Crystals of three elements: net spin moment per atom and band gap on the k-point mesh

The following table contains the net spin moment per atom and band gap on the k-point mesh of 20 crystals of three elements. None of the values are measured. They were obtained from calculations with r2SCAN in VASP. Before these calculations, the structures had been relaxed with PBE+U. A gap below 0.1 eV counts as zero.

| crystal | structure | net moment per atom (μB) | gap on the k-point mesh (eV) |
|---|---|---|---|
| La4Mn3O10 | I4/mmm | 0.77 | 0.0 |
| KNi2F6 | C2/c | 0.00 | 0.0 |
| K2V9O19 | C2/m | 0.30 | 0.0 |
| SrNi2O4 | Pnma | 0.29 | 0.0 |
| V5Bi3O14 | Cm | 0.09 | 0.0 |
| NbNiO3 | P1 | 0.20 | 0.0 |
| FeRhF5 | C2/c | 0.00 | 0.2 |
| Ba2Mn3O5 | C2/m | 0.00 | 0.5 |
| Cr2CoO5 | P2_1 | 0.00 | 0.5 |
| V3Sb2O8 | P2_1/c | 0.39 | 0.6 |
| Mn3Ge2O8 | P2_1/c | 1.00 | 0.7 |
| NiCuF3 | R-3c | 0.00 | 0.7 |
| V2Ga4O9 | Pbam | 0.27 | 0.7 |
| Mn2FeF10 | Pc | 0.92 | 0.8 |
| TaMnF6 | P4_2/mcm | 0.50 | 0.9 |
| Cs2V4O9 | P4_2/m | 0.27 | 1.3 |
| Rb5FeO4 | Pmn2_1 | 0.00 | 1.5 |
| Cr2BeO4 | Pnma | 0.86 | 2.1 |
| V2Se2O11 | C2/c | 0.00 | 2.1 |
| BaMn2F8 | I422 | 0.00 | 3.2 |

Grouping the table shows a difference in net spin moment per atom: a mean of 0.53 μB for the 6 crystals that contain manganese, and 0.19 μB for the rest. Knowing the band gap on the k-point mesh of a crystal in this table does not allow a reliable guess at its net spin moment per atom.